The table below lists the density and band gap of 15 crystals of space group P321 that contain oxygen. All values were calculated with PBEsol using VASP.

<table>
<tr><th>crystal</th><th>density (g/cm³)</th><th>band gap (eV)</th></tr>
<tr><td>HfCrO2</td><td>9.883</td><td>0.0</td></tr>
<tr><td>ZrHfO2</td><td>10.133</td><td>0.0</td></tr>
<tr><td>Zr3Hf3O2</td><td>10.245</td><td>0.0</td></tr>
<tr><td>HfSnO2</td><td>8.643</td><td>0.0</td></tr>
<tr><td>SnCO4</td><td>3.713</td><td>0.9</td></tr>
<tr><td>Mg4Ta2O9</td><td>5.962</td><td>1.1</td></tr>
<tr><td>Ba3VGa3Si2O14</td><td>4.982</td><td>1.9</td></tr>
<tr><td>Na2TeO3</td><td>3.990</td><td>3.0</td></tr>
<tr><td>CaH12I2O6</td><td>2.724</td><td>3.3</td></tr>
<tr><td>Ba3NbGa3Si2O14</td><td>5.042</td><td>3.5</td></tr>
<tr><td>HfTiO4</td><td>3.104</td><td>3.5</td></tr>
<tr><td>TiGeO4</td><td>2.632</td><td>3.7</td></tr>
<tr><td>SiGeO4</td><td>2.711</td><td>3.8</td></tr>
<tr><td>ZrSiO4</td><td>2.491</td><td>4.7</td></tr>
<tr><td>CaH12Cl2O6</td><td>1.810</td><td>5.1</td></tr>
</table>

When the 5 crystals that contain hafnium are taken separately, their band gaps average 0.7 eV. The other crystals average 3.1 eV. A tendency is seen for the band gap to decrease as the density increases: crystals with a higher density mostly show a smaller band gap. The tendency does not hold for Ba3NbGa3Si2O14 and SnCO4. Here Ba3NbGa3Si2O14 has the higher density (5.042 g/cm³, against 3.713 g/cm³ for SnCO4), but its band gap, 3.5 eV, is larger than the 0.9 eV found for SnCO4.